Table of formation energy, volume per atom and density for crystals that contain hafnium

Below are the formation energy, volume per atom and density of 11 crystals that contain hafnium. They were calculated with MACE-MPA-0. The program was MACE. The mean atomic mass is not a result of the calculations. It follows from the formula of each crystal.

```
crystal         structure  mean atomic mass (u)  formation energy (eV/atom)  volume per atom (Å³)  density (g/cm³)
ZrHfTi2O8            Pmmm                  41.1                       −3.34                  11.9            5.745
SrCa3Hf2Sn2O12        P-4                  49.7                       −2.94                  13.3            6.223
ZrHfO4             I4_1/a                  55.6                       −3.59                  11.5            8.003
BaSrHfNbO6         P4/nmm                  59.2                       −3.19                  14.3            6.885
CaHfSnPbO6          F-43m                  64.0                       −2.48                  13.9            7.664
ZrHfC2               Pmmn                  73.4                       −0.95                  12.9            9.451
Hf2VCN2              I4mm                  74.7                       −1.27                  11.1           11.145
Hf5NbC4             P-3m1                 103.3                       −0.68                  15.0           11.478
Zr4Hf3Si             Pmm2                 116.1                       −0.10                  21.5            8.966
ZrHf              WC type                 134.9                        0.00                  23.0            9.748
HfW             CsCl type                 181.2                        0.19                  19.0           15.860
```

ZrHf has the largest volume per atom in the table, at 23.0 Å³. Hf2VCN2 has the smallest, at 11.1 Å³. In most cases, the crystal with the larger volume per atom also has the higher formation energy. BaSrHfNbO6 and ZrHfC2 go against this tendency. The volume per atom of BaSrHfNbO6 is larger, at 14.3 Å³ against 12.9 Å³. Yet its formation energy is lower, at −3.19 eV/atom against −0.95 eV/atom.